The table below lists the mean nearest-neighbour distance, formation energy and density of 11 crystals that contain nitrogen, as calculated with SevenNet-0 in SevenNet. The column for mean atomic mass is included for comparison. It is fixed by the formula rather than obtained from the calculations.

```
crystal     structure  mean nearest-neighbour distance (Å)  formation energy (eV/atom)  density (g/cm³)  mean atomic mass (u)
Zr2TiN3        P2_1/m                               2.2130                     -1.7020              6.6                    45
Sc2AlGaN4        P2/m                               2.1155                     -1.2645              4.8                    30
CuSeCN         P6_3mc                               1.5140                      0.1833              3.5                    42
MgSnN2            R3m                               2.0704                     -0.2663              4.9                    43
Ti6CN5           C2/m                               2.1228                     -1.6676              5.3                    31
MgSiN2           R-3m                               1.9991                     -0.9447              3.9                    20
ZrHfNb3CN4       Imm2                               2.2315                     -1.1554              8.8                    62
HfMo3N4          P2/m                               2.1888                     -0.7182             10.4                    65
La2AsN         P4/mmm                               2.9011                     -1.1557              6.2                    92
AlGa3In2N6         P1                               1.9774                     -0.4632              6.0                    46
Ti2N        CdI2 type                               2.0833                     -1.3672              4.9                    37
```

Crystals with a higher density mostly have a higher mean atomic mass as well. The tendency has exceptions. One is Sc2AlGaN4, which has a higher density than CuSeCN (4.8 g/cm³ against 3.5 g/cm³) but a mean atomic mass of 30 u, lower than the 42 u of CuSeCN. Density is the mean atomic mass divided by the volume per atom. For CuSeCN the mean atomic mass is larger than for Sc2AlGaN4, but the volume per atom is 19.85 Å³ against 10.41 Å³, and this extra room is why CuSeCN ends up less dense. The highest density in the table belongs to HfMo3N4, at 10.4 g/cm³, and the lowest to CuSeCN, at 3.5 g/cm³. Calculations of this kind do not show whether all of these crystals can actually be made, and some of them exist only on paper.